This section reports calculated values of the formation energy, volume per atom and minimum direct gap for 12 crystals of two elements. All calculations were carried out in VASP at the LAK level.

| crystal | structure | formation energy (eV/atom) | volume per atom (Å³) | minimum direct gap (eV) |
|---|---|---|---|---|
| Be2C | antifluorite | -0.258 | 6.717 | 4.742 |
| GeC7 | P-43m | 0.771 | 7.335 | 3.076 |
| LiF | rock salt | -3.261 | 7.946 | 10.316 |
| GaN | NiAs type | -0.038 | 9.796 | 2.370 |
| Ge3C5 | P-43m | 0.731 | 10.559 | 2.285 |
| HfO2 | P4_2/nmc | -3.904 | 11.241 | 5.540 |
| OsS2 | Pa-3 | -0.443 | 15.375 | 0.798 |
| Pb2O3 | P2_1/c | -1.268 | 16.150 | 1.454 |
| Si2Sn | Imm2 | 0.160 | 25.384 | 1.177 |
| SiSn | wurtzite | 0.203 | 28.385 | 0.745 |
| BaBr2 | fluorite | -2.707 | 39.185 | 5.103 |
| RbBr | rock salt | -2.130 | 40.663 | 4.808 |

The data suggest an inverse link between formation energy and minimum direct gap, in the sense that a smaller minimum direct gap is mostly found together with a higher formation energy. Against this tendency, GeC7 has a higher formation energy than OsS2 (0.771 eV/atom and -0.443 eV/atom) but a larger minimum direct gap (3.076 eV and 0.798 eV). Among the entries, GeC7 has the highest formation energy, at 0.771 eV/atom, and HfO2 has the lowest formation energy, at -3.904 eV/atom.